# Calculated density and volume per atom of crystals that contain arsenic

For 10 crystals that contain arsenic, the density and volume per atom given below were calculated with PBE in VASP.

| crystal | structure | density (g/cm³) | volume per atom (Å³) |
|---|---|---|---|
| K2NiAs2 | Cmcm | 3.5 | 27.4 |
| TiAl2GaAs4 | P-4m2 | 4.1 | 24.0 |
| AlBAs2 | C2/m | 4.2 | 18.6 |
| Ga2InAs2P | Imm2 | 4.9 | 24.5 |
| Nb2AsP | Imm2 | 7.2 | 16.8 |
| EuAgAs | P6_3/mmc | 7.8 | 23.8 |
| NaAgAuAs | C2/m | 8.0 | 21.0 |
| Cu3As | Cu3Au type | 8.3 | 13.2 |
| Ta4AsP3 | Cm | 11.3 | 16.3 |
| Ta2AsP | P-6m2 | 11.6 | 16.8 |

K2NiAs2 has the largest volume per atom in the table, at 27.4 Å³, and Cu3As the smallest, at 13.2 Å³. The volume per atom broadly decreases as the density increases across the table. Compared with AlBAs2, EuAgAs has a higher density (7.8 g/cm³ against 4.2 g/cm³) but a larger volume per atom (23.8 Å³ against 18.6 Å³), contrary to the trend. Density is mean atomic mass divided by volume per atom, so the heavier atoms of EuAgAs (111.6 u on average, against 46.9 u for AlBAs2) make it denser than AlBAs2 even though each of its atoms occupies more volume. Volumes from PBE tend to be slightly larger than measured ones, so the densities come out slightly too low. These calculations say nothing about whether each crystal can be made. Some of them exist only on paper.